Calculated density of states near the Fermi level and volume per atom of crystals of space group Pm-3m

Listed below are 9 crystals of space group Pm-3m with their density of states near the Fermi level and volume per atom. All values were calculated with rSCAN in VASP 6.6.1.

<table>
<tr><th>crystal</th><th>DOS within 0.2 eV of the Fermi level (states/eV per atom)</th><th>volume per atom (Å³)</th></tr>
<tr><td>Bi</td><td>0.52</td><td>34.680</td></tr>
<tr><td>Sc3PbB</td><td>0.22</td><td>20.463</td></tr>
<tr><td>TiTa3Si4</td><td>0.55</td><td>16.752</td></tr>
<tr><td>TiTa3P4</td><td>0.67</td><td>15.872</td></tr>
<tr><td>HfIn3N4</td><td>0.27</td><td>12.686</td></tr>
<tr><td>TiTa3B4</td><td>0.21</td><td>11.913</td></tr>
<tr><td>Sc3HfN4</td><td>0.14</td><td>11.347</td></tr>
<tr><td>TiTa3C4</td><td>0.29</td><td>10.872</td></tr>
<tr><td>Mn3NiN</td><td>1.23</td><td>9.881</td></tr>
</table>

Of all crystals listed, Bi has the largest volume per atom, at 34.680 Å³, and Mn3NiN the smallest, at 9.881 Å³. No clear tendency is found when the volume per atom is compared with the density of states near the Fermi level in this set. The mean volume per atom is 11.305 Å³ among the 3 crystals that contain nitrogen and 18.425 Å³ among the others.